## Crystals that contain aluminium, calculated density and minimum direct gap

Below are density and minimum direct gap of 17 crystals that contain aluminium. All values were calculated with PBE in GPAW.

```
crystal      structure  density (g/cm³)  minimum direct gap (eV)
Al2O3              R-3              3.6                    5.590
LaYAl2O6           R32              5.8                    4.630
CsAlO2           Fd-3m              4.6                    4.235
RbKAl2Ge2O8         P3              3.3                    3.729
SrZrAl2O6         Imm2              5.1                    3.525
ScAl2GaN4        P-42m              3.9                    3.157
ScAl2BiO6           R3              6.2                    3.077
YAlN2              R3m              4.1                    2.405
SrZrAl2O6       P4/mmm              5.3                    2.305
Al2InN3         Cmc2_1              4.8                    2.164
Sc2AlInN4         C2/m              5.4                    1.857
AlGaS3            C2/m              3.3                    1.309
BaTiAl2O6       P4/mmm              5.2                    0.840
Ba3AlAs3          Cmce              4.7                    0.714
AlB2Sb3           Imm2              5.3                    0.546
Al2InSbAs2       I-4m2              4.4                    0.544
NaNbAl2O6         P4mm              3.5                    0.525
```

Minimum direct gap and density are not clearly related here.